Calculated elastic constant C44 and Poisson's ratio of crystals with the hcp structure

This table gives elastic constant C44 and Poisson's ratio for 7 crystals with the hcp structure. None of these values are measured. They come from PBEsol calculations carried out in VASP.

```
crystal	C44 (GPa)	Poisson's ratio
Rb	0.9	0.389
In	4.2	0.463
Zn	34.7	0.338
Hf	51.9	0.290
Be	168.2	0.055
Fe	185.6	0.242
Ru	206.0	0.244
```

- The Poisson's ratio is highest for In (0.463) and lowest for Be (0.055).
- The elastic constant C44 and the Poisson's ratio tend to move in opposite directions here: a higher elastic constant C44 usually comes with a lower Poisson's ratio.
- The trend does not hold for Ru and Be. The elastic constant C44 is 206.0 GPa for Ru and 168.2 GPa for Be, while the Poisson's ratio is 0.244 and 0.055 respectively, so the Poisson's ratio of Ru is higher.